### Crystals of space group Cm: mean nearest-neighbour distance, band gap, formation energy and density of states near the Fermi level

For 8 crystals of space group Cm, the mean nearest-neighbour distance, band gap, formation energy and density of states near the Fermi level given below were obtained from r2SCAN calculations carried out in VASP 6.6.1.

```
crystal    mean nearest-neighbour distance (Å)  band gap (eV)  formation energy (eV/atom)  DOS within 0.2 eV of the Fermi level (states/eV per atom)
TiNb2Mo5                                 2.723            0.0                       -0.10                                                       0.66
Zr5Se3S                                  2.715            0.0                       -1.33                                                       0.62
Nb5Se3S                                  2.589            0.0                       -0.86                                                       0.51
VMo2Si5Ge                                2.565            0.0                       -0.36                                                       0.32
V4GeSn3                                  2.564            0.0                        0.32                                                       0.82
GePb2C                                   2.426            0.0                        0.90                                                       0.14
TaNbN                                    2.152            0.0                       -1.07                                                       0.34
TiTa5N3                                  2.132            0.0                       -1.14                                                       0.29
```

A comparison of the mean nearest-neighbour distance and formation energy columns reveals no consistent trend. A similar mean nearest-neighbour distance does not imply a similar formation energy: TiNb2Mo5 and Zr5Se3S agree closely in mean nearest-neighbour distance (2.723 Å and 2.715 Å), yet their formation energies are -0.10 eV/atom and -1.33 eV/atom.